For 10 point defects in crystals that contain selenium, the maximum shift of a host atom and outward shift of the neighbours were calculated with SevenNet-l3i5 using SevenNet, and the results are collected in the table below.

```
crystal,crystal structure,defect,max. shift of a host atom (Å),mean outward shift of neighbours (Å)
TaCu3Se4,P-43m,"Cu vacancy, cell of 31 atoms",0.041,0.02
Sb4Te5Se,Cm,"Te vacancy (site 5 of 5), cell of 29 atoms",0.178,0.00
Pb3Te2Se,P-3m1,"Pb-on-Te antisite, cell of 24 atoms",0.062,0.01
Sb2Te2Se,–,"Sb vacancy (next to 3 Se and 3 Te), sheet, cell of 34 atoms",0.357,0.16
Pb5Te4Se,I4/mmm,"Pb-on-Te antisite (site 1 of 2), cell of 30 atoms",0.080,0.02
Zn5TeSeS3,R3m,"Te-on-S antisite (site 2 of 3), cell of 30 atoms",0.226,0.22
ThGeSe,I4/mmm,"Se vacancy, cell of 29 atoms",0.128,0.05
ZnGaAgSe3,Cm,"Zn-on-Ga antisite, cell of 36 atoms",0.056,0.01
ScSbTe2Se,–,"Te vacancy (next to 3 Sc), sheet, cell of 34 atoms",0.383,0.38
Pb2SeS,P4/nmm,"Pb-on-Se antisite, cell of 32 atoms",0.136,0.08
```

At 0.38 Å, the outward shift of the neighbours of the Te vacancy in ScSbTe2Se is the largest in the set. At the other end, the Te vacancy in Sb4Te5Se has an outward shift of the neighbours of 0.00 Å. Crystals with a larger maximum shift of a host atom generally have a larger outward shift of the neighbours as well, although the trend is not without exceptions. The Te vacancy in Sb4Te5Se and the Cu vacancy in TaCu3Se4 go against this tendency. The Te vacancy in Sb4Te5Se has the larger maximum shift of a host atom (0.178 Å against 0.041 Å), yet its outward shift of the neighbours is smaller (0.00 Å against 0.02 Å). The 3 crystals that contain antimony have a mean outward shift of the neighbours of 0.18 Å, compared with 0.06 Å for the rest.